Crystals that contain titanium: minimum optical phonon frequency, effective electron mass and mean nearest-neighbour distance

Here are 9 crystals that contain titanium. The minimum optical phonon frequency, effective electron mass and mean nearest-neighbour distance in each row come from PBE calculations run in GPAW.

\begin{tabular}{lrrrr}
\hline
crystal & structure & min. optical phonon at Γ (cm⁻¹) & electron mass (mₑ) & mean nearest-neighbour distance (Å) \\
\hline
TiNiSi & half-Heusler & 295 & 0.912 & 2.42 \\
TiNiSn & half-Heusler & 216 & 0.786 & 2.57 \\
SrTiO3 & I4/mcm & -122 & 0.622 & 2.11 \\
LaTiBiO6 & P312 & 70 & 0.607 & 2.06 \\
Mg2TiSnO6 & P4mm & -90 & 0.575 & 1.93 \\
CaTiO3 & cubic perovskite & -141 & 0.568 & 2.11 \\
ZrTiSn2O6 & Amm2 & -105 & 0.328 & 2.00 \\
Ba2TiPbO6 & P4/mmm & -312 & 0.291 & 2.21 \\
Mg2HfTiO6 & P4/mmm & -267 & 0.272 & 2.09 \\
\hline
\end{tabular}

The effective electron mass ranges from 0.272 mₑ for Mg2HfTiO6 up to 0.912 mₑ for TiNiSi. Crystals with a larger effective electron mass mostly have a higher minimum optical phonon frequency too. Mg2TiSnO6 and SrTiO3 are one counterexample. The effective electron mass of SrTiO3 (0.622 mₑ) is larger than that of Mg2TiSnO6 (0.575 mₑ), but the minimum optical phonon frequency of SrTiO3 (-122 cm⁻¹) is lower than that of Mg2TiSnO6 (-90 cm⁻¹).

If a phonon frequency in the table is below zero, it is imaginary, and the structure is not stable in this form. That is the convention used throughout.